## Calculated transverse speed of sound, longitudinal speed of sound, maximum zone-centre phonon frequency without LO shift and Drude plasma energy of crystals of two elements

The transverse speed of sound, longitudinal speed of sound, maximum zone-centre phonon frequency without LO shift and Drude plasma energy of 10 crystals of two elements were computed at the PBEsol level with GPAW 26.7.0. The table below gives the results.

```json
[
  {"crystal": "MgAg (CsCl type)", "transverse speed of sound (km/s)": 2.266, "longitudinal speed of sound (km/s)": 4.32, "max. phonon at Γ, no LO shift (cm⁻¹)": 209.9, "Drude plasma energy (eV)": 8.51},
  {"crystal": "Cu3Rh (Cmmm)", "transverse speed of sound (km/s)": 2.591, "longitudinal speed of sound (km/s)": 5.30, "max. phonon at Γ, no LO shift (cm⁻¹)": 277.2, "Drude plasma energy (eV)": 5.87},
  {"crystal": "YAs (rock salt)", "transverse speed of sound (km/s)": 3.078, "longitudinal speed of sound (km/s)": 5.21, "max. phonon at Γ, no LO shift (cm⁻¹)": 190.1, "Drude plasma energy (eV)": 2.55},
  {"crystal": "CoSi2 (fluorite)", "transverse speed of sound (km/s)": 3.754, "longitudinal speed of sound (km/s)": 7.56, "max. phonon at Γ, no LO shift (cm⁻¹)": 344.5, "Drude plasma energy (eV)": 6.42},
  {"crystal": "TiPd3 (Cu3Au type)", "transverse speed of sound (km/s)": 3.093, "longitudinal speed of sound (km/s)": 5.71, "max. phonon at Γ, no LO shift (cm⁻¹)": 220.5, "Drude plasma energy (eV)": 2.63},
  {"crystal": "YSe (rock salt)", "transverse speed of sound (km/s)": 2.401, "longitudinal speed of sound (km/s)": 4.71, "max. phonon at Γ, no LO shift (cm⁻¹)": 213.9, "Drude plasma energy (eV)": 6.56},
  {"crystal": "Cu3Pt (Cu3Au type)", "transverse speed of sound (km/s)": 2.164, "longitudinal speed of sound (km/s)": 4.62, "max. phonon at Γ, no LO shift (cm⁻¹)": 238.8, "Drude plasma energy (eV)": 6.61},
  {"crystal": "NbMo3 (Cmmm)", "transverse speed of sound (km/s)": 3.319, "longitudinal speed of sound (km/s)": 6.32, "max. phonon at Γ, no LO shift (cm⁻¹)": 264.0, "Drude plasma energy (eV)": 7.53},
  {"crystal": "AgPt3 (Cu3Au type)", "transverse speed of sound (km/s)": 1.982, "longitudinal speed of sound (km/s)": 4.25, "max. phonon at Γ, no LO shift (cm⁻¹)": 205.1, "Drude plasma energy (eV)": 6.61},
  {"crystal": "AlIr (CsCl type)", "transverse speed of sound (km/s)": 2.683, "longitudinal speed of sound (km/s)": 5.28, "max. phonon at Γ, no LO shift (cm⁻¹)": 294.1, "Drude plasma energy (eV)": 4.40}
]
```

The highest longitudinal speed of sound in the table belonged to CoSi2 (7.56 km/s), the lowest to AgPt3 (4.25 km/s). Crystals with a higher longitudinal speed of sound mostly had a higher transverse speed of sound as well. Cu3Rh (longitudinal speed of sound 5.30 km/s, transverse speed of sound 2.591 km/s) and YAs (longitudinal speed of sound 5.21 km/s, transverse speed of sound 3.078 km/s) did not fit: the crystal with the higher longitudinal speed of sound had the lower transverse speed of sound.